Lattice parameter a and density for crystals with the rock-salt structure

For 17 crystals with the rock-salt structure, the lattice parameter a and density were calculated in the unnamed plane-wave code with RPBE. The results are tabulated here. Mean atomic mass is taken from the formula, not from the calculations.

\begin{tabular}{lrrr}
\hline
crystal & mean atomic mass (u) & a (Å) & density (g/cm³) \\
\hline
LaTe & 133.25 & 6.55 & 6.30 \\
YSb & 105.33 & 6.26 & 5.70 \\
SnSb & 120.23 & 6.25 & 6.55 \\
LaSe & 108.94 & 6.16 & 6.19 \\
LaP & 84.94 & 6.10 & 4.97 \\
SnAs & 96.82 & 5.86 & 6.39 \\
GeSe & 75.80 & 5.72 & 5.37 \\
HgS & 116.33 & 5.64 & 8.62 \\
ScAs & 59.94 & 5.54 & 4.69 \\
ScS & 38.51 & 5.27 & 3.50 \\
CdO & 64.20 & 4.82 & 7.60 \\
LuN & 94.49 & 4.80 & 11.33 \\
HfC & 95.25 & 4.68 & 12.36 \\
MnO & 35.47 & 4.52 & 5.09 \\
TiC & 29.94 & 4.36 & 4.80 \\
NiO & 37.35 & 4.28 & 6.35 \\
TiH & 24.44 & 4.22 & 4.30 \\
\hline
\end{tabular}

Where the mean atomic mass is higher, the lattice parameter a is usually larger too. HfC runs against this: its mean atomic mass is higher than that of ScAs (95.25 u against 59.94 u), yet its lattice parameter a is smaller (4.68 Å against 5.54 Å). Averaged over the 3 crystals that contain lanthanum, the lattice parameter a is 6.27 Å. Averaged over the others, it is 5.16 Å. TiH sits at the bottom in lattice parameter a with 4.22 Å. LaTe sits at the top with 6.55 Å.